Below you'll find elastic constant C11, elastic constant C13, density and elastic constant C12 for 12 crystals that contain tellurium. These are calculated values. I used MACE 0.3.16 with MACE-MPA-0+D3(BJ).

| crystal | C11 (GPa) | C13 (GPa) | density (g/cm³) | C12 (GPa) |
|---|---|---|---|---|
| GeBiTe3 (R-3) | 61 | 22.0 | 6.86 | 18 |
| MoTeSe (P6_3mc) | 130 | 21.1 | 7.48 | 33 |
| Ga2TeSe (R3m) | 73 | 15.6 | 5.33 | 22 |
| GaInTeSe (P-3m1) | 53 | 10.4 | 5.48 | 17 |
| Sn2TeS3 (R-3m) | 66 | 27.1 | 5.11 | 24 |
| Ga8Te3Se3S2 (P3m1) | 72 | 15.9 | 4.98 | 22 |
| Sc2Te2Se (R3m) | 77 | 6.0 | 5.29 | 12 |
| GaTlTeSe (R3m) | 63 | 12.4 | 6.67 | 23 |
| KGdTeSe (R3m) | 67 | 18.9 | 5.27 | 15 |
| Mg2Cd4Te3Se3 (P3m1) | 59 | 28.8 | 4.96 | 36 |
| Al2TeSe (P-6m2) | 67 | 14.7 | 3.97 | 22 |
| ScSb3Te5S (R3m) | 66 | 24.8 | 6.15 | 19 |

I see no clear link between density and elastic constant C12 in this table. MoTeSe has the highest density, at 7.48 g/cm³. Al2TeSe has the lowest, at 3.97 g/cm³. The density is almost equal for Ga2TeSe (5.33 g/cm³) and Sc2Te2Se (5.29 g/cm³). The elastic constant C12 is not. It is 22 GPa for Ga2TeSe and 12 GPa for Sc2Te2Se.